# Calculated density of states near the Fermi level, degree of spin polarisation near the Fermi level and net spin moment per atom for crystals of space group Fmmm

We ran PBEsol calculations in Quantum ESPRESSO for 9 crystals of space group Fmmm. The table shows the resulting density of states near the Fermi level, degree of spin polarisation near the Fermi level and net spin moment per atom.

```
crystal  DOS within 0.2 eV of the Fermi level (states/eV per atom)  degree of spin polarisation (%)  net moment per atom (μB)
TiTaN2O                                                        0.5                               67                       0.2
Co3Rh2                                                         1.6                               51                       1.3
Mn2Fe3                                                         1.3                               48                       1.6
MnFe4                                                          1.0                               44                       1.9
Mn2Cr                                                          1.6                               41                       0.5
CoNiB                                                          0.8                               22                       0.2
Fe4Ru                                                          0.9                               17                       2.0
CoRu2                                                          1.6                               12                       0.9
Mn2Co                                                          1.9                               12                       1.2
```

Sorting by density of states near the Fermi level does not bring any clear order into the net spin moment per atom. Among the entries, 3 contain iron. Their net spin moment per atom averages 1.8 μB, while the other crystals average 0.7 μB.